### Table of density of states near the Fermi level, maximum shift of a host atom and defect formation energy for lithium interstitials

None of the numbers below were measured. The density of states near the Fermi level, maximum shift of a host atom and defect formation energy of these 8 lithium interstitials were calculated with PBEsol in VASP.

\begin{tabular}{lrrrrr}
\hline
crystal & crystal structure & defect & DOS within 0.4 eV of the Fermi level (states/eV per atom) & max. shift of a host atom (Å) & defect formation energy (eV) \\
\hline
Al3InC3 & P-6m2 & Li interstitial, cell of 29 atoms & 0.2 & 0.123 & -0.75 \\
GaInSb2 & R3m & Li interstitial, cell of 29 atoms & 0.2 & 0.143 & -0.26 \\
Li2Si & R-3m & Li interstitial, cell of 25 atoms & 0.2 & 0.143 & -0.40 \\
Ga2PN & R3m & Li interstitial, cell of 29 atoms & 0.1 & 0.196 & 0.25 \\
CdO & rock salt & Li interstitial, cell of 33 atoms & 0.0 & 0.289 & -0.35 \\
LiTiS2 & P-3m1 & Li interstitial, cell of 37 atoms & 0.4 & 0.310 & -0.09 \\
Al4PN3 & P3m1 & Li interstitial, cell of 33 atoms & 0.1 & 0.328 & 1.08 \\
TaMo2Si2C5 & P3m1 & Li interstitial, cell of 41 atoms & 0.5 & 0.681 & -0.05 \\
\hline
\end{tabular}

Of all the crystals here, the Li interstitial in TaMo2Si2C5 has the largest maximum shift of a host atom (0.681 Å) and the Li interstitial in Al3InC3 the smallest (0.123 Å). There is a clear tendency here for a higher defect formation energy to come with a larger maximum shift of a host atom. The trend does not hold for the Li interstitial in Ga2PN and the Li interstitial in LiTiS2. With 0.25 eV against -0.09 eV, the Li interstitial in Ga2PN is the one whose defect formation energy is higher, but its maximum shift of a host atom is smaller (0.196 Å against 0.310 Å).